## The lattice parameter b, lattice parameter a and Young's modulus of crystals of space group P1 that contain molybdenum as calculated

The table below lists 6 crystals of space group P1 that contain molybdenum together with their lattice parameter b, lattice parameter a and Young's modulus, all of which were calculated with PET-OMat-S in UPET 0.3.1.

```
crystal	b (Å)	a (Å)	Young's modulus (GPa)
WMo3O12	5.401	5.3741	77.52
CrW4MoN6	5.675	4.0290	356.11
TaVMoO8	5.494	5.4922	135.79
CrWMo2O12	7.422	3.8946	93.05
Nb2PtIrW2Mo2	5.073	5.0561	252.99
Li2CuWMoO8	5.454	5.1010	113.88
```

The Young's modulus ranges from 77.52 GPa for WMo3O12 up to 356.11 GPa for CrW4MoN6, so these two crystals mark the lowest and the highest Young's modulus in the table. No clear trend emerges when the Young's modulus is set against the lattice parameter a for the crystals listed here. Nb2PtIrW2Mo2 and Li2CuWMoO8 have nearly the same lattice parameter a, 5.0561 Å and 5.1010 Å, yet their Young's modulus differs clearly, at 252.99 GPa and 113.88 GPa respectively.